# Overview of mean nearest-neighbour distance, work function, surface energy and density of states near the Fermi level in films that contain titanium

Below are the mean nearest-neighbour distance, work function, surface energy and density of states near the Fermi level of 7 films that contain titanium. All values come from LDA calculations run in SIESTA 5.4.2.

\begin{tabular}{lrrrrrr}
\hline
crystal & crystal structure & film & mean nearest-neighbour distance (Å) & work function (eV) & surface energy (J/m²) & DOS within 0.2 eV of the Fermi level (states/eV per atom) \\
\hline
TiNbMo2(010) & Imm2 & 4.4 Å & 2.553 & 4.2 & 2.87 & 1.3 \\
TiS(11-20) & WC type & 8.1 Å & 2.395 & 3.6 & 2.23 & 0.9 \\
TiSi2(001) & Fddd & 4.3 Å & 2.468 & 4.0 & 2.26 & 0.8 \\
TiO(10-10) & P-62m & 7.1 Å & 1.994 & 3.2 & 2.58 & 0.7 \\
TiGaSb(100) & Fdd2 & 3.9 Å & 2.592 & 4.5 & 1.35 & 0.6 \\
TiAl2(010) & Cmmm & 18.1 Å & 2.685 & 4.2 & 1.92 & 0.4 \\
TiN(110) & rock salt & 10.4 Å & 2.034 & 3.1 & 3.41 & 0.4 \\
\hline
\end{tabular}

Of the crystals in the table, TiAl2(010) has the largest mean nearest-neighbour distance, at 2.685 Å, and TiO(10-10) has the smallest mean nearest-neighbour distance, at 1.994 Å. Ranked by work function, the crystals largely follow the same ranking in mean nearest-neighbour distance, but the match is not exact. Compare TiO(10-10) and TiN(110): the work function is 3.2 eV for TiO(10-10) and 3.1 eV for TiN(110), so TiO(10-10) has the larger work function. Its mean nearest-neighbour distance is nevertheless smaller, at 1.994 Å against 2.034 Å.